Maximum atomic spin moment and maximum gap near the Fermi level of point defects in crystals that contain oxygen

For each of 11 point defects in crystals that contain oxygen, maximum atomic spin moment and maximum gap near the Fermi level are given. These were obtained with r2SCAN+D3(BJ)-ATM, run in the unnamed code.

```
crystal     crystal structure                                      defect  max. spin moment of an atom (μB)  max. gap near the Fermi level (eV)
SrHfO3                 I4/mcm                   K-doped, cell of 30 atoms                             0.080                               4.680
YTaO4                    P2/c                  Sr-doped, cell of 24 atoms                             0.089                               4.566
CaGa2O4                spinel                  Na-doped, cell of 28 atoms                             0.210                               3.281
ThHf2O6                 P-31m                                     16.7% N                             0.659                               2.844
Ba3Ti2SnO9               Cmm2  Ba vacancy (site 2 of 2), cell of 29 atoms                             0.345                               2.800
GeO2                     Pbcn                  Cu-doped, cell of 24 atoms                             0.661                               2.040
CaO                 rock salt                  Si-doped, cell of 32 atoms                             0.890                               1.329
Sr3GeO5                 P-43m                Ge vacancy, cell of 35 atoms                             0.699                               1.313
MgO                 rock salt                  Rh-doped, cell of 54 atoms                             0.735                               1.190
GeSnO4                   Cmmm                Sn vacancy, cell of 23 atoms                             0.733                               1.019
SnO2                 P4_2/mnm                  Ir-doped, cell of 24 atoms                             0.561                               0.443
```

The largest maximum gap near the Fermi level is found for K-doped SrHfO3 (4.680 eV), the smallest for Ir-doped SnO2 (0.443 eV). A tendency is seen: as the maximum gap near the Fermi level rises, the maximum atomic spin moment mostly falls.

The trend is not followed by Si-doped CaO and Ir-doped SnO2. The maximum gap near the Fermi level of Si-doped CaO is larger (1.329 eV, against 0.443 eV for Ir-doped SnO2), while the maximum atomic spin moment of Si-doped CaO, at 0.890 μB, is larger than the 0.561 μB of Ir-doped SnO2. The mean maximum gap near the Fermi level is 1.421 eV for the 3 crystals that contain tin and 2.655 eV for all others.